# Results for point defects in crystals that contain aluminium: defect formation energy, maximum shift of a host atom and outward shift of the neighbours

The table lists the defect formation energy, maximum shift of a host atom and outward shift of the neighbours of 9 point defects in crystals that contain aluminium. I calculated all values with MACE-MPA-0 in MACE 0.3.16.

| crystal | crystal structure | defect | defect formation energy (eV) | max. shift of a host atom (Å) | mean outward shift of neighbours (Å) |
|---|---|---|---|---|---|
| Al4GaInN6 | Cm | Al vacancy (site 4 of 4), cell of 35 atoms | 8.168 | 0.319 | 0.225 |
| LaMgAlAu | F-43m | La-on-Al antisite, cell of 32 atoms | 1.058 | 0.199 | 0.136 |
| TaAlSi2O8 | I-4m2 | Al-on-Si antisite (site 2 of 2), cell of 24 atoms | 1.888 | 0.104 | 0.098 |
| AlGaPN | P3m1 | Ga-on-P antisite (next to 3 Al and 1 Ga), +0.8% biaxial strain in the (0001) plane, cell of 32 atoms | 2.549 | 0.125 | 0.071 |
| AlCu | P2_1/m | Al-on-Cu antisite (12-fold site), cell of 32 atoms | 0.658 | 0.157 | 0.026 |
| Al2InSb3 | P3m1 | In-on-Sb antisite (next to 3 Al and 1 In), cell of 24 atoms | 1.196 | 0.094 | -0.021 |
| Al2CuAg | P2/m | Ag vacancy, cell of 31 atoms | 0.497 | 0.091 | -0.057 |
| AlGa2InO6 | Cm | O vacancy (next to 2 Ga and 1 In), cell of 29 atoms | 3.418 | 0.585 | -0.089 |
| Al2SbAs | Cm | Al vacancy (site 1 of 6), cell of 23 atoms | 2.228 | 0.434 | -0.265 |

In this table, the outward shift of the neighbours and the defect formation energy show no clear relation. The largest outward shift of the neighbours in the table belongs to the Al vacancy in Al4GaInN6 (0.225 Å), the smallest to the Al vacancy in Al2SbAs (-0.265 Å). The defects carry no charge, and each energy is for exchange of atoms with the pure elements.